Crystals that contain yttrium compared by effective electron mass and band gap

This table holds effective electron mass and band gap for 8 crystals that contain yttrium. The values come from LDA calculations in SIESTA. Before these calculations, each structure was relaxed with PBE. Mean atomic mass comes from the formula, not from the calculations.

```
crystal    structure  mean atomic mass (u)  electron mass (mₑ)  band gap (eV)
YAlGaN3           Cm                    38                 0.6            2.3
YAgF4           R-3m                    45                 0.6            2.2
Y2GaInO6       P-6m2                    46                 0.4            2.0
YAl4N5          Immm                    27                 0.4            1.4
YSc2Al3N6         Cm                    29                 0.5            0.9
YScAl2N4        Pmm2                    30                 0.3            0.7
Y2GaN3          P3m1                    48                 0.2            0.5
YSc2Al2N5       Immm                    30                 0.3            0.4
```

The largest band gap belongs to YAlGaN3, the smallest to YSc2Al2N5. Band gap and effective electron mass mostly rise together here. Y2GaInO6 runs against this: its band gap is larger than that of YSc2Al3N6 (2.0 eV against 0.9 eV), but its effective electron mass is smaller (0.4 mₑ against 0.5 mₑ). Mean band gap: 0.7 eV for the 3 crystals that contain scandium, 1.7 eV for the rest. The band gaps here come from LDA, which usually underestimates them relative to measurement.